# Calculated band gaps of crystals of three elements

We calculated the band gaps of 10 crystals of three elements with PW91 in Quantum ESPRESSO 7.5. The table collects the results. All crystal structures were relaxed beforehand with PBEsol. Mean atomic masses are taken from the formulas, not from the calculations.

| crystal | structure | mean atomic mass (u) | band gap (eV) |
|---|---|---|---|
| BPO4 | I-4 | 18 | 7.49 |
| HfNF | half-Heusler | 70 | 4.04 |
| LuGaO3 | R3 | 59 | 3.39 |
| YAlN2 | P3m1 | 36 | 1.84 |
| Al2GaP3 | Imm2 | 36 | 1.61 |
| Zn7Se3S4 | R3m | 59 | 1.41 |
| Mo3SiC2 | P6_3/mmc | 57 | 0.00 |
| SrNbO3 | cubic perovskite | 46 | 0.00 |
| Ti4AlN3 | P6_3/mmc | 33 | 0.00 |
| Hg2AsCl | P3m1 | 128 | 0.00 |

The data show no clear connection between the band gap and the mean atomic mass. Crystals that contain oxygen (3 in the table) average 3.63 eV in band gap, the others 1.27 eV. Band gaps calculated with PW91 are usually smaller than measured ones.